## Crystals that contain gallium, calculated transverse speed of sound, Poisson's ratio, elastic constant C13 and maximum zone-centre phonon frequency without LO shift

Values of transverse speed of sound, Poisson's ratio, elastic constant C13 and maximum zone-centre phonon frequency without LO shift are given for 9 crystals that contain gallium. All were obtained from PET-MAD-S 1.6 calculations performed with UPET.

```json
[
  {"crystal": "Ga2CS (P3m1)", "transverse speed of sound (km/s)": 3.51, "Poisson's ratio": 0.24, "C13 (GPa)": 31.1, "max. phonon at Γ, no LO shift (cm⁻¹)": 643},
  {"crystal": "Y4AlGa3N8 (P-4)", "transverse speed of sound (km/s)": 3.29, "Poisson's ratio": 0.32, "C13 (GPa)": 127.5, "max. phonon at Γ, no LO shift (cm⁻¹)": 715},
  {"crystal": "GaInP2 (P-4m2)", "transverse speed of sound (km/s)": 2.97, "Poisson's ratio": 0.27, "C13 (GPa)": 54.6, "max. phonon at Γ, no LO shift (cm⁻¹)": 341},
  {"crystal": "Hf2GaC (R-3m)", "transverse speed of sound (km/s)": 2.91, "Poisson's ratio": 0.22, "C13 (GPa)": 48.4, "max. phonon at Γ, no LO shift (cm⁻¹)": 595},
  {"crystal": "Al2GaBiAs2 (I-4m2)", "transverse speed of sound (km/s)": 2.57, "Poisson's ratio": 0.25, "C13 (GPa)": 42.0, "max. phonon at Γ, no LO shift (cm⁻¹)": 345},
  {"crystal": "Ga2SbAs (P-4m2)", "transverse speed of sound (km/s)": 2.54, "Poisson's ratio": 0.24, "C13 (GPa)": 40.0, "max. phonon at Γ, no LO shift (cm⁻¹)": 246},
  {"crystal": "Ga3InSb2As2 (P3m1)", "transverse speed of sound (km/s)": 2.30, "Poisson's ratio": 0.27, "C13 (GPa)": 26.5, "max. phonon at Γ, no LO shift (cm⁻¹)": 252},
  {"crystal": "CaAlGaSe4 (I-4)", "transverse speed of sound (km/s)": 1.76, "Poisson's ratio": 0.31, "C13 (GPa)": 22.9, "max. phonon at Γ, no LO shift (cm⁻¹)": 363},
  {"crystal": "Ga3In2AuSb6 (P3m1)", "transverse speed of sound (km/s)": 1.75, "Poisson's ratio": 0.33, "C13 (GPa)": 31.7, "max. phonon at Γ, no LO shift (cm⁻¹)": 215}
]
```

In general, the maximum zone-centre phonon frequency without LO shift is higher where the transverse speed of sound is higher. Although GaInP2 has a higher transverse speed of sound than CaAlGaSe4 (2.97 km/s and 1.76 km/s), its maximum zone-centre phonon frequency without LO shift of 341 cm⁻¹ is lower than the 363 cm⁻¹ of CaAlGaSe4. The transverse speed of sound ranges from 1.75 km/s for Ga3In2AuSb6 to 3.51 km/s for Ga2CS.